### Computed electron affinity, band gap, ionisation energy and surface energy of selected films with (001) faces that contain chlorine

This entry collects calculated values of the electron affinity, band gap, ionisation energy and surface energy for 6 films with (001) faces that contain chlorine. All calculations were carried out in SIESTA at the PBEsol level.

```
crystal	crystal structure	film	electron affinity (eV)	band gap (eV)	ionisation energy (eV)	surface energy (J/m²)
AgCl(001)	rock salt	10.9 Å	4.445	1.2	5.7	0.232
CsClO4(001)	F-43m	8.1 Å	1.401	5.6	7.0	0.087
K4NaCl5(001)	I4/m	6.1 Å	0.524	5.5	6.0	0.171
CdBiS2Cl(001)	Pnma	18.8 Å	3.990	0.9	4.9	0.573
NaClO4(001)	Cmcm	7.1 Å	1.684	5.8	7.5	0.154
NaCl(001)	rock salt	5.6 Å	1.282	5.4	6.7	0.192
```

For most pairs of crystals in the table, the one with the larger band gap has the lower surface energy. The tendency does not hold for NaClO4(001) and CsClO4(001). With a band gap of 5.8 eV, NaClO4(001) exceeds CsClO4(001) (5.6 eV) in this respect, but its surface energy of 0.154 J/m² is higher than that of CsClO4(001), which is 0.087 J/m². Of all entries, the band gap is largest for NaClO4(001) and smallest for CdBiS2Cl(001), the values being 5.8 eV and 0.9 eV respectively. For the subset of 3 crystals that contain sodium, the average band gap amounts to 5.6 eV, whereas the other crystals give an average of 2.6 eV.